# Calculated formation energy, density and density of states near the Fermi level for a set of crystals that contain ruthenium

This screening covered 6 crystals that contain ruthenium. Their formation energy, density and density of states near the Fermi level were computed with revPBE in GPAW and are collected in the table.

| crystal | structure | formation energy (eV/atom) | density (g/cm³) | DOS within 0.2 eV of the Fermi level (states/eV per atom) |
|---|---|---|---|---|
| CuRu | P4/mmm | 0.3746 | 10.24 | 1.461 |
| NiRu | P4/mmm | 0.1585 | 10.57 | 1.456 |
| AlRu | CsCl type | -0.6197 | 7.72 | 0.836 |
| HfNiRuSi2 | I-4m2 | -0.6945 | 8.87 | 0.482 |
| HfPdRuSi2 | I-4m2 | -0.6620 | 9.29 | 0.430 |
| HfPtRuSi2 | I-4m2 | -0.7427 | 11.11 | 0.379 |

Crystals with a higher density of states near the Fermi level tend to have a higher formation energy as well, though not without exceptions. The trend has exceptions. HfNiRuSi2 has a higher density of states near the Fermi level than HfPdRuSi2 (0.482 states/eV per atom against 0.430 states/eV per atom), yet its formation energy, -0.6945 eV/atom, is lower than that of HfPdRuSi2, -0.6620 eV/atom. HfPtRuSi2 and CuRu mark the lower and upper limits of the formation energy, with -0.7427 eV/atom and 0.3746 eV/atom respectively. Moving down the group in HfNiRuSi2 -0.6945 eV/atom, HfPdRuSi2 -0.6620 eV/atom, HfPtRuSi2 -0.7427 eV/atom, the formation energy does not follow a single direction.